# Elastic constant C11, Poisson's ratio, lattice thermal conductivity at 300 K and elastic constant C12 across crystals that contain selenium

We calculated elastic constant C11, Poisson's ratio, lattice thermal conductivity at 300 K and elastic constant C12 for 6 crystals that contain selenium with PET-OMat-S, using UPET. The table gives the results.

```
crystal,C11 (GPa),Poisson's ratio,lattice thermal conductivity at 300 K (W/(m K)),C12 (GPa)
Zn5Te4Se (R3m),78.30,0.2977,8,32.1
Cd2SeS (P3m1),70.82,0.3509,9,40.5
BeSe (zinc blende),126.02,0.2107,108,48.3
Li6SeS2 (I4/mmm),77.35,0.1923,6,17.7
Cd3HgTe2Se2 (P3m1),57.59,0.3362,1,31.0
KLiSe (P4/nmm),46.75,0.2357,3,10.5
```

The elastic constant C11 ranges from 46.75 GPa for KLiSe to 126.02 GPa for BeSe. A higher lattice thermal conductivity at 300 K generally goes with a higher elastic constant C11 in this set. Against this tendency, Cd2SeS has a higher lattice thermal conductivity at 300 K than Zn5Te4Se (9 W/(m K) against 8 W/(m K)) and still a lower elastic constant C11 (70.82 GPa against 78.30 GPa).